Films with (11-20) faces that contain selenium with their computed minimum direct gap and mean nearest-neighbour distance

Here you will find 11 films with (11-20) faces that contain selenium with their minimum direct gap and mean nearest-neighbour distance, each value calculated using PBEsol as implemented in Quantum ESPRESSO.

```
crystal             crystal structure    film  minimum direct gap (eV)  mean nearest-neighbour distance (Å)
Zn2TeSe(11-20)                   P3m1   4.1 Å                    2.731                               2.4179
ZnCdSe2(11-20)                   P3m1   4.1 Å                    2.389                               2.4193
Sc2SeSO(11-20)                 P6_3mc   7.1 Å                    1.896                               2.2418
Cd3TeSe2(11-20)                  P3m1   4.4 Å                    1.889                               2.5996
Cd2SeS(11-20)                    P3m1   6.3 Å                    1.860                               2.5069
Zn2Cd3Se2S3(11-20)                R3m   8.1 Å                    1.709                               2.3830
CdHgSeS(11-20)                    R3m   4.2 Å                    1.493                               2.4867
CdSe(11-20)                  wurtzite  10.8 Å                    1.367                               2.5980
PtTeSe(11-20)                    P3m1   3.9 Å                    0.829                               2.4246
SnPb2Te2Se(11-20)               P-3m1   8.9 Å                    0.717                               2.9054
Hg5Te3Se2(11-20)                  R3m   6.8 Å                    0.659                               2.6830
```

There is a general tendency for a larger mean nearest-neighbour distance to go with a smaller minimum direct gap. Do not expect it to hold for every pair. There are exceptions, Cd3TeSe2(11-20) among them. Its mean nearest-neighbour distance (2.5996 Å) is larger than that of PtTeSe(11-20) (2.4246 Å), while its minimum direct gap (1.889 eV) is larger than that of PtTeSe(11-20) (0.829 eV). Likewise, Zn2TeSe(11-20) has a larger mean nearest-neighbour distance than Sc2SeSO(11-20) (2.4179 Å and 2.2418 Å), while its minimum direct gap of 2.731 eV is larger than the 1.896 eV found for Sc2SeSO(11-20). Zn2TeSe(11-20) and PtTeSe(11-20) have nearly the same mean nearest-neighbour distance (2.4179 Å and 2.4246 Å), but their minimum direct gaps differ clearly: 2.731 eV against 0.829 eV.